12 crystals that contain titanium, Poisson's ratio, mean nearest-neighbour distance and bulk modulus. All values calculated with SevenNet-l3i5 in SevenNet.

| crystal | structure | Poisson's ratio | mean nearest-neighbour distance (Å) | bulk modulus (GPa) |
|---|---|---|---|---|
| Ba3Ti2NbO9 | P-3m1 | 0.2619 | 2.1987 | 144.22 |
| TiVSi4 | F222 | 0.3025 | 2.5053 | 147.43 |
| TiN | WC type | 0.2550 | 2.1591 | 261.66 |
| BaSrTiSnO6 | F-43m | 0.2533 | 2.1742 | 152.10 |
| Zr4Ti4ZnAg3 | I4mm | 0.3848 | 2.8749 | 105.84 |
| TiSiC2 | R3m | 0.3307 | 1.9458 | 158.80 |
| TiSiN2O | Cc | 0.3370 | 1.7195 | 116.29 |
| Ti3Nb3Si2C4 | P3m1 | 0.2824 | 2.2505 | 192.24 |
| TiSiO4 | F-43m | 0.3928 | 1.6636 | 105.06 |
| TiNbAl4 | Amm2 | 0.3457 | 2.7384 | 121.43 |
| HfTi2N3 | P2_1/m | 0.2894 | 2.1388 | 267.16 |
| TiVGe4 | F222 | 0.2997 | 2.6194 | 112.72 |

Of the crystals listed, TiSiO4 has the highest Poisson's ratio and BaSrTiSnO6 the lowest. The table shows a tendency toward a lower Poisson's ratio in crystals with a higher bulk modulus. The tendency does not hold for HfTi2N3 and BaSrTiSnO6. Although the bulk modulus of HfTi2N3 (267.16 GPa) is higher than that of BaSrTiSnO6 (152.10 GPa), its Poisson's ratio (0.2894) is higher than that of BaSrTiSnO6 (0.2533).